For 10 crystals of space group C2/m that contain fluorine I calculated the band gap, lattice parameter b and lattice parameter c with PBE in the unnamed code. The results are in the table that follows.

| crystal | band gap (eV) | b (Å) | c (Å) |
|---|---|---|---|
| K2MgSnF6 | 3.064 | 3.353 | 8.187 |
| K2MgMnF6 | 2.456 | 3.227 | 7.893 |
| MnGa2FeF10 | 0.706 | 3.787 | 10.070 |
| MnAl2FeF10 | 0.646 | 3.627 | 9.888 |
| Na2MnFeF6 | 0.360 | 3.178 | 7.606 |
| K2MgFeF6 | 0.344 | 3.217 | 7.767 |
| K2CuF4 | 0.344 | 3.424 | 6.470 |
| K2AgF4 | 0.000 | 3.581 | 6.690 |
| Na2FeCoF6 | 0.000 | 3.091 | 7.547 |
| Na2CrFeF6 | 0.000 | 3.211 | 7.498 |

Crystals that contain magnesium (3 of them) average 1.955 eV in band gap, while the remaining ones average 0.294 eV. I see a tendency for the lattice parameter c to follow the band gap: where the band gap is larger, the lattice parameter c is mostly larger too. An example against the trend: K2CuF4 has a larger band gap than Na2FeCoF6, 0.344 eV compared with 0.000 eV, and still a smaller lattice parameter c, 6.470 Å compared with 7.547 Å.